Below are outward shift of the neighbours and maximum shift of a host atom for 10 point defects in crystals that contain scandium. These are calculated values, obtained with PET-OMat-S in UPET 0.3.1.

```
crystal     crystal structure                                                     defect  mean outward shift of neighbours (Å)  max. shift of a host atom (Å)
ScAlGaInN4               P2/m                        In-on-Al antisite, cell of 32 atoms                                  0.13                           0.14
ScNbSi2O8               I-4m2                 Si vacancy (site 2 of 2), cell of 35 atoms                                 -0.29                           0.65
ScGaIn2O6                  R3                 In vacancy (site 1 of 2), cell of 39 atoms                                  0.21                           0.41
Sc2BC2                 I4/mmm                                C vacancy, cell of 24 atoms                                  0.06                           0.20
ScIr2             cubic Laves                               Ir vacancy, cell of 23 atoms                                 -0.02                           0.04
ScAlGaN3                 Imm2                        Ga-on-Al antisite, cell of 30 atoms                                  0.05                           0.07
YScInN3                  P3m1                        Sc-on-In antisite, cell of 24 atoms                                 -0.05                           0.06
ScNi2Si2               I4/mmm                        Ni-on-Si antisite, cell of 25 atoms                                  0.01                           0.05
ScAl2InN4                P2/m  N vacancy (next to 3 Al, 2 In and 1 Sc), cell of 31 atoms                                  0.04                           0.23
GdScSi2                  Amm2                 Si vacancy (site 2 of 2), cell of 27 atoms                                 -0.13                           0.19
```

- Of all crystals listed, the In vacancy in ScGaIn2O6 has the largest outward shift of the neighbours (0.21 Å) and the Si vacancy in ScNbSi2O8 the smallest (-0.29 Å).
- We find no clear trend of the outward shift of the neighbours with the maximum shift of a host atom in this set.
- The 3 crystals that contain silicon have a mean outward shift of the neighbours of -0.14 Å. The others have a mean of 0.06 Å.